The values below are mean nearest-neighbour distance, band gap and lattice parameter c of 9 crystals of space group R3c that contain oxygen, computed with HSE06 as implemented in VASP.

```
crystal  mean nearest-neighbour distance (Å)  band gap (eV)   c (Å)
ZnSnO3                                2.0117          3.151  14.044
LiNbO3                                1.9062          5.116  13.830
LiTaO3                                1.9382          5.320  13.783
ScGaO3                                1.9573          5.663  13.775
AlBiO3                                1.9471          4.217  13.361
AlInO3                                1.9278          4.191  13.354
ScAlO3                                1.9101          6.681  13.195
AlGaO3                                1.8782          5.888  13.186
ZnSiO3                                1.8174          5.840  12.352
```

The lattice parameter c ranges from 12.352 Å for ZnSiO3 to 14.044 Å for ZnSnO3. Crystals with a larger lattice parameter c mostly have a larger mean nearest-neighbour distance as well, though not without exception. Compare LiNbO3 and AlBiO3: the lattice parameter c is 13.830 Å for LiNbO3 and 13.361 Å for AlBiO3, yet the mean nearest-neighbour distance of LiNbO3, 1.9062 Å, is smaller than that of AlBiO3, 1.9471 Å.